The mean nearest-neighbour distance and density of states near the Fermi level of 6 films with (001) faces were calculated with PBE in VASP, and the results are collected in the following table.

```
crystal       crystal structure                     film  mean nearest-neighbour distance (Å)  DOS within 0.2 eV of the Fermi level (states/eV per atom)
NaHg(001)                  Cmcm                    5.4 Å                                 3.15                                                       0.42
Li3Mg2(001)                C2/m                    8.9 Å                                 2.87                                                       0.53
HfTiMo2(001)                  –  10 Å, Hf at the surface                                 2.67                                                       1.18
Mg3Ru2(001)              P4_132                    7.0 Å                                 2.63                                                       0.53
AlNi(001)                     –  10 Å, Al at the surface                                 2.44                                                       0.58
NiAs2(001)                 Pa-3                    8.7 Å                                 2.33                                                       0.41
```

No crystal in the table exceeds the density of states near the Fermi level of HfTiMo2(001) (1.18 states/eV per atom), and none falls below that of NiAs2(001) (0.41 states/eV per atom). Within this set, the mean nearest-neighbour distance gives no useful indication of the density of states near the Fermi level.